The table lists the c-axis lattice thermal conductivity at 300 K and Debye temperature of 14 crystals that contain arsenic, calculated with PET-MAD-S 1.6 in UPET.

| crystal | c-axis lattice thermal conductivity at 300 K (W/(m K)) | elastic Debye temperature (K) |
|---|---|---|
| Cu2AgAsSe4 (I-42m) | 1 | 209.05 |
| Ga2InSb2As (I-4m2) | 8 | 242.27 |
| CuGeAsS (R3m) | 8 | 320.27 |
| CuGeAsSe (R3m) | 9 | 281.33 |
| In7Sb6As (R3m) | 10 | 200.54 |
| Al2GaIn2As5 (R3m) | 11 | 295.01 |
| CuGeAsTe (R3m) | 11 | 236.61 |
| Ga5SbAsP3 (R3m) | 13 | 349.79 |
| Al3B2As3P2 (R3m) | 20 | 516.96 |
| Ga2InAsP2 (I-4m2) | 25 | 333.99 |
| AlIn2AsP2 (P3m1) | 26 | 307.41 |
| Al2GaAs2P (I-4m2) | 27 | 390.88 |
| Al2GaAs3 (I-4m2) | 34 | 358.06 |
| Al3AsP2 (I-4m2) | 41 | 475.49 |

In most pairs of crystals, the one with the higher Debye temperature also has the higher c-axis lattice thermal conductivity at 300 K. The trend fails for CuGeAsS against CuGeAsTe. With the higher Debye temperature (320.27 K against 236.61 K), CuGeAsS has the lower c-axis lattice thermal conductivity at 300 K (8 W/(m K) against 11 W/(m K)). The 6 crystals that contain aluminium have a mean c-axis lattice thermal conductivity at 300 K of 26 W/(m K), the others one of 11 W/(m K). Al3AsP2 has the highest c-axis lattice thermal conductivity at 300 K in the table, 41 W/(m K), and Cu2AgAsSe4 the lowest, 1 W/(m K).